We have now completed PBE calculations in SIESTA for 7 crystals of space group R-3, and the table below gives the resulting maximum atomic spin moment and density of states near the Fermi level for each of them.

| crystal | max. spin moment of an atom (μB) | DOS within 0.2 eV of the Fermi level (states/eV per atom) |
|---|---|---|
| La2CoNiS6 | 0.656 | 0.577 |
| La2AlRuO6 | 0.690 | 0.468 |
| Ni6Pd | 0.694 | 1.719 |
| La2CoNiSe6 | 0.703 | 0.589 |
| LaTiO3 | 0.770 | 0.452 |
| TiAlO3 | 0.868 | 0.399 |
| Ca2LaIrO6 | 1.044 | 0.406 |

The density of states near the Fermi level ranges from 0.399 states/eV per atom for TiAlO3 up to 1.719 states/eV per atom for Ni6Pd. The table suggests that a larger maximum atomic spin moment goes, more often than not, with a lower density of states near the Fermi level.

The comparison between Ni6Pd and La2CoNiS6 runs the other way. Although the maximum atomic spin moment of Ni6Pd is larger, at 0.694 μB against 0.656 μB, its density of states near the Fermi level is higher, at 1.719 states/eV per atom against 0.577 states/eV per atom. Although the maximum atomic spin moment of La2AlRuO6 (0.690 μB) is very close to that of Ni6Pd (0.694 μB), the two differ clearly in density of states near the Fermi level, with 0.468 states/eV per atom against 1.719 states/eV per atom. The 4 crystals that contain oxygen have a mean density of states near the Fermi level of 0.431 states/eV per atom, against 0.962 states/eV per atom for the remaining ones.